### Films that contain chromium: surface energy and density of states near the Fermi level

This memo covers 9 films that contain chromium. For each, surface energy and density of states near the Fermi level were calculated with PBE, using VASP.

| crystal | crystal structure | film | surface energy (J/m²) | DOS within 0.2 eV of the Fermi level (states/eV per atom) |
|---|---|---|---|---|
| MnCrB8(100) | C2/m | 8.1 Å | 3.78 | 0.267 |
| NbCrP(001) | Pnma | 3.7 Å | 2.37 | 0.968 |
| CrP(001) | Pnma | 5.9 Å | 2.10 | 0.950 |
| ZrCrRu2(110) | P4/mmm | 6.7 Å | 2.01 | 1.468 |
| TiCrN2(110) | P4/mmm | 4.2 Å | 1.17 | 0.432 |
| CrSb(10-10) | NiAs type | 10.4 Å | 0.92 | 0.462 |
| CrO2(100) | P4_2/mnm | 4.4 Å | 0.86 | 0.328 |
| CrSb2(101) | I4/mcm | 6.5 Å | 0.60 | 0.762 |
| NaCr2S4(110) | P2/m | 6.0 Å | 0.40 | 0.405 |

ZrCrRu2(110) has the highest density of states near the Fermi level in the table, at 1.468 states/eV per atom. MnCrB8(100) has the lowest, at 0.267 states/eV per atom. Knowing the density of states near the Fermi level of a crystal in this table does not help predict its surface energy.